Listed below are 16 point defects in crystals that contain mercury. Their distance to the site's neighbours and change in volume per atom were calculated in MACE with MACE-MPA-0.

| crystal | crystal structure | defect | mean distance to neighbours (Å) | change in volume (%) |
|---|---|---|---|---|
| Zn5HgTe4Se2 | P3m1 | 8.33% Sb | 2.653 | -0.17 |
| Cu2HgSiS4 | Pmn2_1 | Ga-doped, cell of 32 atoms | 2.405 | -1.76 |
| Ga2HgSe4 | I-4 | 25% Ti | 2.446 | 1.05 |
| Ca2CdHgS4 | P3m1 | Cl-doped, cell of 32 atoms | 2.943 | 1.47 |
| ZnHgTeS | R3m | N-doped, cell of 32 atoms | 2.205 | -2.83 |
| CdHgTeSe | Pmm2 | 12.5% Br | 3.114 | 0.97 |
| BeCdHgSe3 | P3m1 | Li-doped, cell of 24 atoms | 2.691 | 5.47 |
| HgTe | zinc blende | 25% Sb | 3.073 | 10.06 |
| HgZnTe2 | P-4m2 | 5% Bi | 2.778 | 0.27 |
| ZnHgSe2 | R3m | Sb-doped, cell of 28 atoms | 2.821 | 1.42 |
| Mg4HgS5 | R3m | Cl-doped, cell of 30 atoms | 2.789 | 0.35 |
| Hg4TeS3 | P-43m | I-doped, cell of 32 atoms | 3.051 | 1.16 |
| BeCd2HgSe4 | Pmm2 | P-doped, cell of 32 atoms | 2.381 | -1.08 |
| HgCdSe2 | Pmn2_1 | 25% Al | 2.472 | -1.77 |
| HgPd | P4/mmm | 5% Au | 2.982 | 0.53 |
| GaCuHg2Se4 | I-42m | Na-doped, cell of 32 atoms | 2.751 | -0.12 |

Crystals with a larger change in volume per atom mostly have a larger distance to the site's neighbours. For Li-doped BeCdHgSe3 the change in volume per atom is larger than for HgPd with 5% Au (5.47 %, 0.53 %), but the distance to the site's neighbours is smaller (2.691 Å, 2.982 Å). HgTe with 25% Sb has the largest change in volume per atom (10.06 %), and N-doped ZnHgTeS has the smallest change in volume per atom (-2.83 %).